### A table of Young's modulus and formation energy for crystals that contain iron

The Young's modulus and formation energy in this table came from PET-OMat-S calculations run in UPET, one for each of the 21 crystals that contain iron.

```
crystal,Young's modulus (GPa),formation energy (eV/atom)
Ta4FeS8 (F-43m),65,-0.899
HfMn3Fe3Si4Ge2 (P1),246,-0.424
ZnFeCo2 (P4/mmm),197,-0.052
Mn2Fe2Ni7Pt5 (P2),230,-0.211
FeNiGe2 (Pmc2_1),162,-0.167
Fe14CoNiN4 (I4/mmm),98,-0.063
La2Al3Fe (R-3m),98,-0.313
InFe2Pb (Imm2),91,0.209
Fe6SiGe2Sn3 (P3m1),149,-0.044
MnFe7 (Cmmm),204,0.017
FeMoSi2 (P2_1),243,-0.339
Mg2FeNi4RhC2 (I4/mmm),213,-0.166
MnFeP (P-62m),254,-0.595
Fe6CuSn4 (R-3m),57,0.149
CsFeTe2 (C2/c),10,-0.451
Fe3Co4Ni (Amm2),164,0.035
MnFePd2 (P4/mmm),127,-0.098
ScHfFe4 (F-43m),172,-0.296
AlGa2Fe9 (I4/mmm),112,-0.119
TiFePd (Imma),164,-0.218
Fe2Ni (I4/mmm),132,-0.017
```

MnFeP stood out with the highest Young's modulus of the set, 254 GPa, and CsFeTe2 with the lowest Young's modulus, 10 GPa. Knowing the formation energy of a crystal in this set told us little about its Young's modulus. When we split the table, the 5 crystals that contain manganese averaged a Young's modulus of 212 GPa and the rest one of 133 GPa.